Using UPET 0.3.1 at the PET-OMat-S+D3(BJ) level, the Poisson's ratio and density were worked out for 15 crystals that contain selenium, as the table shows.

| crystal | Poisson's ratio | density (g/cm³) |
|---|---|---|
| Hg2TeSe (R3m) | 0.362 | 7.8 |
| Bi2Sb2Te3Se3 (Cm) | 0.274 | 7.1 |
| Bi2Sb4Te3Se6 (C2/m) | 0.274 | 6.8 |
| BiSb3Te4Se2 (Pm) | 0.208 | 6.7 |
| Cd2HgTe2Se (P3m1) | 0.361 | 6.4 |
| Sb2Te2Se (Cm) | 0.280 | 6.4 |
| Bi4Se3SCl4 (Pm) | 0.269 | 6.4 |
| Cd4HgTeSe4 (Cm) | 0.372 | 6.1 |
| HfSnSe2S2 (Pm) | 0.272 | 6.0 |
| GaIn5Te3Se3 (Cm) | 0.285 | 5.6 |
| Sn3Se4S2 (R3) | 0.272 | 5.5 |
| In4Se3S (P3m1) | 0.277 | 5.3 |
| In8Se5S3 (Cm) | 0.274 | 5.2 |
| Ga4In4Se5S3 (P3m1) | 0.267 | 5.0 |
| Al8Te2Se3S3 (Cm) | 0.295 | 3.4 |

No crystal in the table exceeded the Poisson's ratio of Cd4HgTeSe4, which came to 0.372, and none fell below the 0.208 of BiSb3Te4Se2. In this table, the density and the Poisson's ratio showed no clear relation to each other. Averaged over the 3 crystals that contain mercury, the Poisson's ratio came to 0.365. For the others it was 0.271. These results did not reveal which crystals could be made in practice. Some of them existed only on paper.